### Young's modulus, Poisson's ratio and density of crystals of space group Cmcm

We calculated the Young's modulus, Poisson's ratio and density of 6 crystals of space group Cmcm. The method was PET-OMAD-S. The calculations ran in UPET. The mean atomic mass comes from the formula alone. No calculation was needed for it.

```
crystal  mean atomic mass (u)  Young's modulus (GPa)  Poisson's ratio  density (g/cm³)
MgSO4                      20                 124.73            0.202            2.996
NbB                        52                 401.64            0.206            7.664
ZrSi                       60                 215.54            0.231            5.731
AlWB                       74                 364.66            0.225           10.669
ZrNi                       75                 105.84            0.367            7.711
Pb3SeS2                   127                  62.38            0.299            7.945
```

- The Poisson's ratio ranges from 0.202 for MgSO4 to 0.367 for ZrNi.
- Crystals with a higher mean atomic mass mostly have a higher Poisson's ratio as well.
- Not every pair follows the trend. For AlWB, the mean atomic mass is 74 u and the Poisson's ratio is 0.225. For ZrSi, they are 60 u and 0.231. So AlWB has the higher mean atomic mass but the lower Poisson's ratio.
- Compare AlWB with ZrNi. The mean atomic mass is almost equal, 74 u against 75 u. The Poisson's ratio is not, 0.225 against 0.367.